Films with (100) faces that contain silicon: surface energy, density of states near the Fermi level, mean nearest-neighbour distance and work function

In this exercise we look at 9 films with (100) faces that contain silicon. Their surface energy, density of states near the Fermi level, mean nearest-neighbour distance and work function were calculated with PBE, using Quantum ESPRESSO, and are listed in the table.

```
crystal          crystal structure   film  surface energy (J/m²)  DOS within 0.2 eV of the Fermi level (states/eV per atom)  mean nearest-neighbour distance (Å)  work function (eV)
LaAu2Si2(100)               I4/mmm  6.6 Å                    1.1                                                      0.520                               2.6336                 4.1
Ti2SiGe(100)                  C2/m  8.9 Å                    1.0                                                      0.725                               2.6293                 3.7
ZrVSi(100)                  P4/nmm  7.4 Å                    2.5                                                      0.883                               2.5707                 3.9
TiNiSiGe(100)               Pmn2_1  5.8 Å                    1.2                                                      0.780                               2.4484                 4.4
LaIrSi3(100)                  I4mm  6.4 Å                    1.2                                                      0.386                               2.5350                 4.0
NbPd2MoSi2(100)             Pmn2_1  5.6 Å                    2.1                                                      0.800                               2.4497                 4.5
TaNiSi2(100)                Pmn2_1  6.1 Å                    1.2                                                      0.563                               2.3906                 4.5
IrSi(100)                     Pnma  8.4 Å                    2.5                                                      0.641                               2.3870                 5.0
NiPdSi2(100)                Pmn2_1  6.8 Å                    1.5                                                      0.441                               2.3032                 4.6
```

A larger work function mostly goes with a smaller mean nearest-neighbour distance in this table. LaAu2Si2(100) goes against this tendency. Its work function is larger than that of ZrVSi(100) (4.1 eV against 3.9 eV), yet its mean nearest-neighbour distance, 2.6336 Å, is larger than the 2.5707 Å of ZrVSi(100). Looking at the mean nearest-neighbour distance column, the largest value belongs to LaAu2Si2(100) (2.6336 Å) and the smallest to NiPdSi2(100) (2.3032 Å).